This table gathers calculated values of volume per atom, density and formation energy for 10 crystals that contain zirconium. The calculations used PBEsol and were run in VASP 6.6.1. We list the mean atomic mass for reference. It follows from the formula. Whether each of these crystals can actually be made is not settled by such calculations, and some are known only on paper.

| crystal | structure | volume per atom (Å³) | density (g/cm³) | mean atomic mass (u) | formation energy (eV/atom) |
|---|---|---|---|---|---|
| ZrHfN2 | C2 | 11.6 | 10.69 | 74.43 | -1.98 |
| Zr2CN | Pm | 12.3 | 7.05 | 52.12 | -1.33 |
| Sr2ZrTi2SnPb2O12 | I4mm | 13.0 | 6.95 | 54.36 | -2.64 |
| ZrTi2Pb3O9 | P4mm | 13.1 | 8.04 | 63.50 | -2.46 |
| ZrTi2TaSi8 | Pmm2 | 14.7 | 5.59 | 49.38 | -0.61 |
| Zr2MoC | P6_3/mmc | 15.9 | 7.57 | 72.60 | -0.22 |
| ZrZn2Ge | P4/mmm | 16.1 | 7.60 | 73.65 | -0.44 |
| Zr3HfAlInN2 | P3m1 | 16.4 | 7.88 | 77.75 | -1.23 |
| ZrHf5N2 | C2 | 17.0 | 12.36 | 126.46 | -1.06 |
| ZrSiGe2 | R3m | 24.3 | 4.53 | 66.14 | 0.27 |

As a general tendency, the volume per atom is larger in crystals whose formation energy is higher. An exception appears for Zr2MoC and ZrHf5N2, where Zr2MoC has the higher formation energy (-0.22 eV/atom against -1.06 eV/atom) but a smaller volume per atom (15.9 Å³ against 17.0 Å³). The 3 crystals that contain titanium have a mean formation energy of -1.90 eV/atom, compared with -0.86 eV/atom for the rest.